Results for films with (100) faces: band gap, electron affinity, ionisation energy and mean nearest-neighbour distance

The table below lists the band gap, electron affinity, ionisation energy and mean nearest-neighbour distance of 12 films with (100) faces, all calculated with r2SCAN in GPAW 26.7.0.

```
crystal          crystal structure    film  band gap (eV)  electron affinity (eV)  ionisation energy (eV)  mean nearest-neighbour distance (Å)
LiC(100)                      Immm   7.3 Å          3.861                   2.378                    6.24                                 1.71
InCl(100)                     Cmcm   4.3 Å          2.861                   2.899                    5.76                                 2.82
Al3As2P(100)                 I-4m2   8.0 Å          1.563                   4.169                    5.73                                 2.39
Ga2Te5(100)                   I4/m   7.9 Å          1.521                   4.075                    5.60                                 2.64
AlGa4As5(100)                 Imm2   8.1 Å          1.392                   3.941                    5.33                                 2.44
Tl2CdGeTe4(100)              I-42m   8.3 Å          1.241                   4.338                    5.58                                 2.84
AlIn2As3(100)                I-4m2  10.5 Å          1.088                   4.107                    5.20                                 2.54
BaCdAsF(100)                P4/nmm   4.4 Å          1.079                   2.667                    3.75                                 2.59
CsCrCl3(100)                  C2/m   6.2 Å          0.896                   2.627                    3.52                                 2.62
Al2BAsP2(100)                I-4m2   7.3 Å          0.408                   4.735                    5.14                                 2.18
TaAs(100)                   I4_1md   3.5 Å          0.234                   4.754                    4.99                                 2.52
NaAlGe(100)                 P4/nmm   8.3 Å          0.190                   3.104                    3.29                                 2.73
```

The largest mean nearest-neighbour distance in the table belongs to Tl2CdGeTe4(100) (2.84 Å), the smallest mean nearest-neighbour distance to LiC(100) (1.71 Å). The ionisation energy and the mean nearest-neighbour distance show no obvious trend against each other in this set.